**Results for crystals that contain silver: Fermi velocities**

The table lists the Fermi velocities of 13 crystals that contain silver, calculated with SCAN in VASP. Before these calculations, the structures had been relaxed with r2SCAN. The mean atomic mass was not a result of the calculations. It followed directly from the formula.

| crystal | mean Fermi velocity (×10⁵ m/s) | mean atomic mass (u) |
|---|---|---|
| InAg3 (Cu3Au type) | 13.04 | 109.6 |
| LiInAg2 (Heusler) | 12.97 | 84.4 |
| Zn2CuAg (P4/mmm) | 12.54 | 75.5 |
| InAg (CsCl type) | 12.45 | 111.3 |
| InAg (R-3m) | 11.97 | 111.3 |
| CuAg3 (Cu3Au type) | 10.36 | 96.8 |
| AgPt (R-3m) | 9.00 | 151.5 |
| AlCuAgPt (Pmmm) | 7.81 | 98.4 |
| Ag3As (Pmm2) | 7.61 | 99.6 |
| Ag2PdSn (P3m1) | 7.15 | 110.2 |
| Al2CoAg (Heusler) | 5.23 | 55.2 |
| AlNiAgPt (Pmmm) | 4.12 | 97.2 |
| AlAgPtRh (Pmmm) | 3.62 | 108.2 |

Comparing mean atomic mass with Fermi velocity for these crystals gave no clear tendency in either direction. The calculated Fermi velocity was highest for InAg3 (13.04 ×10⁵ m/s) and lowest for AlAgPtRh (3.62 ×10⁵ m/s). InAg (CsCl type) and Ag2PdSn had nearly the same mean atomic mass (111.3 u and 110.2 u), but their Fermi velocity differed clearly (12.45 ×10⁵ m/s against 7.15 ×10⁵ m/s).